## Density of states near the Fermi level and change in volume per atom of selected antimony-doped crystals

Calculated values of density of states near the Fermi level and change in volume per atom are tabulated for 15 antimony-doped crystals. The method is r2SCAN+D3(BJ) and the unnamed program.

```
crystal     crystal structure                      defect  DOS within 0.4 eV of the Fermi level (states/eV per atom)  change in volume (%)
TaW3Te2S6                P3m1  Sb-doped, cell of 36 atoms                                                       0.17                -0.450
ZrTe2               CdI2 type  Sb-doped, cell of 27 atoms                                                       0.25                -1.200
Pt5Te2Se8                C2/m  Sb-doped, cell of 30 atoms                                                       0.23                -0.414
TiTe2               CdI2 type  Sb-doped, cell of 27 atoms                                                       0.42                 3.268
Hf2TiTaSe8               C2/m  Sb-doped, cell of 36 atoms                                                       0.33                 0.702
TiPt2SnSe8               P3m1  Sb-doped, cell of 48 atoms                                                       0.23                 0.259
TiPdMoS6                   Cm  Sb-doped, cell of 27 atoms                                                       0.27                 1.520
ZrTiSe4                  P2/m  Sb-doped, cell of 24 atoms                                                       0.26                -0.516
NbWSe4                  P-6m2  Sb-doped, cell of 24 atoms                                                       0.46                 4.599
HfPtTe2Se2               P3m1  Sb-doped, cell of 24 atoms                                                       0.25                -2.334
TaSe2                     R3m  Sb-doped, cell of 24 atoms                                                       0.54                 0.619
W2Mo2Te7Se                 Pm  Sb-doped, cell of 24 atoms                                                       0.29                -2.057
NbSe2                P6_3/mmc  Sb-doped, cell of 24 atoms                                                       0.58                 3.117
TiSe2               CdI2 type  Sb-doped, cell of 27 atoms                                                       0.32                -0.368
HfTe2               CdI2 type  Sb-doped, cell of 27 atoms                                                       0.20                -1.452
```

Where the change in volume per atom is larger, the density of states near the Fermi level is mostly higher too. Sb-doped TiPt2SnSe8 and Sb-doped W2Mo2Te7Se go against this: Sb-doped TiPt2SnSe8 has the larger change in volume per atom (0.259 % against -2.057 %), yet its density of states near the Fermi level is lower (0.23 states/eV per atom against 0.29 states/eV per atom). Likewise, Sb-doped TaW3Te2S6 and Sb-doped HfPtTe2Se2 do not follow the pattern. Sb-doped TaW3Te2S6 has the larger change in volume per atom, -0.450 % against -2.334 %. Its density of states near the Fermi level, however, is lower than the one obtained for Sb-doped HfPtTe2Se2: 0.17 states/eV per atom compared with 0.25 states/eV per atom. For the 7 crystals that contain tellurium, the mean change in volume per atom is -0.663 %. The remaining crystals give 1.242 %.